# The densities of states near the Fermi level of crystals that contain titanium

I used VASP with r2SCAN to calculate the densities of states near the Fermi level for 9 crystals that contain titanium. The table gives the values I obtained. The atomic positions and cell shapes come from a relaxation that I had done before with PBE. I added the mean atomic mass for comparison. It is taken from the formula and is not an output of the calculations.

```
crystal             DOS within 0.2 eV of the Fermi level (states/eV per atom)  mean atomic mass (u)
HfTiSiGe (Pmm2)                                                         0.411                    82
TiIn (WC type)                                                          0.762                    81
TiAlCoW (Pmmm)                                                          1.016                    79
TiAl4W (Amm2)                                                           0.384                    57
Ti3P2Se3 (P-62m)                                                        0.347                    55
HfTi2N3 (I4/mmm)                                                        0.365                    53
ZrTi2Nb2N5 (Cm)                                                         0.388                    44
TiNbC2 (R-3m)                                                           0.305                    41
LiTi2GaO6 (P4/mmm)                                                      0.250                    27
```

Of all the crystals in the table, TiAlCoW has the highest density of states near the Fermi level (1.016 states/eV per atom) and LiTi2GaO6 the lowest (0.250 states/eV per atom). There is a rough trend in the table. The crystals with a higher mean atomic mass usually also have a higher density of states near the Fermi level. I noticed at least one case that does not fit. With 82 u, the mean atomic mass of HfTiSiGe is higher than the 79 u of TiAlCoW, but the density of states near the Fermi level of HfTiSiGe is lower, at 0.411 states/eV per atom against 1.016 states/eV per atom. Ti3P2Se3 and ZrTi2Nb2N5 also do not follow the pattern. With 55 u, Ti3P2Se3 has the higher mean atomic mass of the two (ZrTi2Nb2N5 has 44 u), but its density of states near the Fermi level is lower: 0.347 states/eV per atom for Ti3P2Se3 and 0.388 states/eV per atom for ZrTi2Nb2N5. The mean atomic mass is almost equal for HfTiSiGe (82 u) and TiIn (81 u). Their density of states near the Fermi level, however, differs clearly: 0.411 states/eV per atom for HfTiSiGe and 0.762 states/eV per atom for TiIn.